**Results for crystals that contain silicon: densities of states near the Fermi level**

The following table gives calculated values for 13 crystals that contain silicon: the densities of states near the Fermi level, obtained with WC in FLEUR MaX-R8.1. Before these calculations, the structures had been relaxed with r2SCAN. Note on the mass column: these values follow from the formulas and are not calculated results.

```
crystal            DOS within 0.2 eV of the Fermi level (states/eV per atom)  mean atomic mass (u)
CoNiPd2Si4 (Pm)                                                         0.27                  55.4
Ti2NbMoSi4 (Pmm2)                                                       0.49                  49.6
Ti2WSi2Ge4 (C2)                                                         0.30                  69.6
Ti2RuSi2 (P4/mbm)                                                       0.62                  50.6
HfNiPt2Si4 (Pm)                                                         0.43                  92.5
HfTiSi (P4/nmm)                                                         0.82                  84.8
NbV2Si6 (C222)                                                          0.50                  40.4
ZrTi3Si3Ge (Pm)                                                         0.31                  49.0
HfNiIr2Si4 (Pm)                                                         0.48                  91.7
ZrTiWSi6 (P2)                                                           0.26                  54.6
Ti2IrSi2 (P4/mbm)                                                       0.53                  68.8
TiNbSi4 (Amm2)                                                          0.44                  42.2
Ru3WSi2 (P4/mmm)                                                        0.38                  90.5
```

Comparing the density of states near the Fermi level with the mean atomic mass, no clear pattern appears in these data. If we take only the 3 crystals that contain tungsten, the mean density of states near the Fermi level is 0.31 states/eV per atom. The crystals outside this group give a mean of 0.49 states/eV per atom.

Some of these crystals exist only on paper, and calculations like these do not show which of them can be made.